The table below lists the shear modulus and mean nearest-neighbour distance of 20 crystals that contain magnesium, all calculated with PBE in VASP 6.6.1.

| crystal | structure | shear modulus (GPa) | mean nearest-neighbour distance (Å) |
|---|---|---|---|
| MgScB4 | Immm | 157.6 | 2.017 |
| Mg3Zn2O5 | Immm | 87.3 | 2.124 |
| MgGa2O4 | spinel | 75.7 | 2.001 |
| Mg2ZrHfO6 | R3 | 72.8 | 2.048 |
| Mg2ZrHfO6 | P4/mmm | 72.8 | 2.205 |
| MgHf2O5 | Cmcm | 65.4 | 2.023 |
| MgTiGeSnO6 | R3 | 56.1 | 2.005 |
| MgO | wurtzite | 48.0 | 1.990 |
| Mg3ZnO4 | P3m1 | 47.0 | 1.992 |
| Mg2TeSe | P4/nmm | 33.5 | 2.739 |
| MgSiAs2 | Pna2_1 | 27.7 | 2.434 |
| MgZn3Se4 | Pmm2 | 23.6 | 2.498 |
| MgAgP | Pnma | 17.3 | 2.575 |
| Mg2Zn2Te3Se | Pmm2 | 17.0 | 2.631 |
| Mg3Sc | Cu3Au type | 16.4 | 3.192 |
| Mg4CdSe5 | R3m | 16.0 | 2.602 |
| MgCdSe2 | R3m | 15.5 | 2.625 |
| LuMg3 | Cu3Au type | 15.3 | 3.263 |
| CaMgTe4 | P2_1/c | 14.7 | 2.887 |
| Mg2Hg2TeSe2S | Pm | 14.2 | 2.606 |

The shear modulus and the mean nearest-neighbour distance mostly move in opposite directions here. Mg3Zn2O5 and MgO go against this. Although Mg3Zn2O5 has the higher shear modulus of the two, 87.3 GPa against 48.0 GPa, its mean nearest-neighbour distance is larger, 2.124 Å against 1.990 Å.